Films that contain molybdenum: work function, surface energy, density of states near the Fermi level and mean nearest-neighbour distance

Below are the calculated work function, surface energy, density of states near the Fermi level and mean nearest-neighbour distance of 9 films that contain molybdenum. The calculations used PBE as implemented in GPAW.

| crystal | crystal structure | film | work function (eV) | surface energy (J/m²) | DOS within 0.2 eV of the Fermi level (states/eV per atom) | mean nearest-neighbour distance (Å) |
|---|---|---|---|---|---|---|
| MoP(11-20) | WC type | 4.9 Å | 4.75 | 2.2 | 0.40 | 2.4132 |
| MoC(10-10) | NiAs type | 7.6 Å | 4.52 | 2.2 | 0.42 | 2.1344 |
| Al5Mo(10-10) | P6_322 | 8.5 Å | 4.10 | 1.9 | 0.53 | 2.6789 |
| Mo2AsP(010) | Pmc2_1 | 19.2 Å | 3.51 | 2.2 | 0.65 | 2.4579 |
| WMoSi4(100) | P4/nmm | 6.4 Å | 4.79 | 2.7 | 0.72 | 2.5475 |
| W3Mo2(100) | C2/m | 13.0 Å | 4.33 | 3.4 | 0.75 | 2.6451 |
| W2Mo3(100) | C2/m | 12.9 Å | 4.11 | 3.0 | 0.76 | 2.6379 |
| W5Mo2(001) | C2/m | 10.5 Å | 3.93 | 3.4 | 0.80 | 2.6441 |
| TaMo(010) | Cmmm | 11.6 Å | 4.63 | 2.5 | 0.84 | 2.7460 |

No clear connection between work function and mean nearest-neighbour distance can be seen among these crystals.